**Calculated change in volume per atom, distance to the site's neighbours and substitution energy for nitrogen-doped crystals that contain oxygen**

MACE-MPA-0 calculations with MACE 0.3.16 were performed for 10 nitrogen-doped crystals that contain oxygen, and the resulting change in volume per atom, distance to the site's neighbours and substitution energy are given in the table.

```
crystal	crystal structure	defect	change in volume (%)	mean distance to neighbours (Å)	substitution energy (eV)
Ta2O5	Pbam	N-doped, cell of 28 atoms	-0.62	1.9466	4.9
HfTi3O8	C222	N-doped, cell of 36 atoms	-0.01	1.9666	4.1
NaTlO2	R-3m	N-doped, cell of 28 atoms	0.18	2.4438	4.2
AlGa3O6	Cm	N-doped, cell of 30 atoms	0.28	1.8497	4.4
MgZn5O6	P3m1	N-doped, cell of 48 atoms	0.34	1.9836	5.3
Sr2ZrTiO6	I4/m	N-doped, cell of 40 atoms	0.36	2.0026	4.5
La2MgHfO6	P2_1/c	N-doped, cell of 40 atoms	0.44	2.1145	4.9
KTaO3	cubic perovskite	N-doped, cell of 40 atoms	0.45	1.9859	4.8
PbTiO3	Pmm2	N-doped, +0.75% biaxial strain in the (100) plane, cell of 30 atoms	0.62	1.9621	4.1
TiSiO4	Cmmm	N-doped, cell of 24 atoms	1.04	1.8707	4.5
```

Within this table, the distance to the site's neighbours shows no systematic dependence on the change in volume per atom. The largest change in volume per atom is found for N-doped TiSiO4 (1.04 %), the smallest for N-doped Ta2O5 (-0.62 %).

The defect energies are calculated for neutral defects, with atoms exchanged with the pure elements.